Listed here are 9 crystals of space group Pmmm with their formation energy, volume per atom and density. The values were calculated with LDA, using CP2K. The mean atomic mass is not a calculated result but follows directly from the formula.

| crystal | formation energy (eV/atom) | mean atomic mass (u) | volume per atom (Å³) | density (g/cm³) |
|---|---|---|---|---|
| MgZnCu2O4 | -1.4365 | 35.10 | 9.123 | 6.388 |
| CsKCa2P2 | -0.6086 | 52.35 | 33.637 | 2.584 |
| Sn3PbTeSe2S | -0.3916 | 110.12 | 26.420 | 6.921 |
| ZnCu3O4 | -0.8472 | 40.00 | 9.072 | 7.322 |
| SnPb3TeSe2S | -0.4541 | 132.24 | 27.211 | 8.070 |
| CsKCa2Sb2 | -0.6142 | 82.61 | 42.323 | 3.241 |
| CsKCa2As2 | -0.6758 | 67.00 | 35.792 | 3.108 |
| Y2ScInN4 | -1.6311 | 49.20 | 12.864 | 6.351 |
| Mg3ZnO4 | -2.5333 | 25.29 | 9.315 | 4.508 |

No crystal in the table exceeds the volume per atom of CsKCa2Sb2, which is 42.323 Å³, and none falls below that of ZnCu3O4, which is 9.072 Å³. There is a general tendency for the mean atomic mass to be higher in crystals with a larger volume per atom. Compared with Sn3PbTeSe2S, CsKCa2P2 has the larger volume per atom (33.637 Å³ against 26.420 Å³) and yet the lower mean atomic mass (52.35 u against 110.12 u).